## Table of density of states near the Fermi level and work function for films with (100) faces

The table lists density of states near the Fermi level and work function for 8 films with (100) faces, all calculated with PBEsol in VASP 6.6.1.

| crystal | crystal structure | film | DOS within 0.2 eV of the Fermi level (states/eV per atom) | work function (eV) |
|---|---|---|---|---|
| SnPb(100) | Pmma | 11.8 Å | 0.41 | 4.227 |
| WSiGe(100) | I4mm | 8.1 Å | 0.55 | 4.911 |
| Ti2Ge2BiSb(100) | – | 7 Å, Bi at the surface | 0.79 | 4.138 |
| TiSiGe(100) | Fdd2 | 7.3 Å | 0.79 | 4.035 |
| Ba3Al2Si2(100) | Immm | 8.5 Å | 0.85 | 2.734 |
| TaW(100) | – | 8 Å, Ta at the surface | 0.99 | 4.102 |
| Ti2Ta3W5(100) | – | 8 Å, Ti at the surface | 1.16 | 3.835 |
| ZrTi(100) | – | 8 Å, Ti at the surface | 1.33 | 3.240 |

Set side by side, work function and density of states near the Fermi level mostly run against each other, a larger work function going with a lower density of states near the Fermi level. Compared with Ba3Al2Si2(100), Ti2Ta3W5(100) has a larger work function, 3.835 eV against 2.734 eV, and nevertheless a higher density of states near the Fermi level, 1.16 states/eV per atom against 0.85 states/eV per atom. Among the 4 crystals that contain titanium, the mean density of states near the Fermi level comes to 1.02 states/eV per atom, while the others have a mean of 0.70 states/eV per atom.